**Table of effective hole mass, density and formation energy: crystals of space group Imm2**

We ran PBEsol calculations in VASP 6.6.1 for 11 crystals of space group Imm2, and the table shows the resulting effective hole mass, density and formation energy.

| crystal | hole mass (mₑ) | density (g/cm³) | formation energy (eV/atom) |
|---|---|---|---|
| LuYAl2O6 | 1.02 | 6.870 | -3.410 |
| HfSi2SnO8 | 1.57 | 6.604 | -2.616 |
| Y2Sc2GaIn2N7 | 0.47 | 6.403 | -1.041 |
| LuYSc2O6 | 1.07 | 6.089 | -3.569 |
| Mg6Zn2Te7Se | 0.47 | 5.164 | -0.683 |
| MgZnCd2Se4 | 0.29 | 4.996 | -0.733 |
| MgZn4Se4S | 0.31 | 4.689 | -0.801 |
| CsRbTl2BrCl5 | 0.56 | 4.234 | -1.311 |
| CsRb5O6 | 2.33 | 4.066 | -1.094 |
| Al3Ga2As3P2 | 0.22 | 3.863 | -0.423 |
| CsRbB2C14 | 0.10 | 2.655 | -0.124 |

As a rule of thumb for this set, the higher the formation energy, the smaller the effective hole mass, with some exceptions. The trend does not hold for CsRb5O6 and LuYAl2O6. CsRb5O6 has a higher formation energy than LuYAl2O6 (-1.094 eV/atom and -3.410 eV/atom). Its effective hole mass of 2.33 mₑ is still larger than the 1.02 mₑ of LuYAl2O6. Among the crystals in the table, CsRb5O6 has the largest effective hole mass at 2.33 mₑ, and CsRbB2C14 has the smallest at 0.10 mₑ.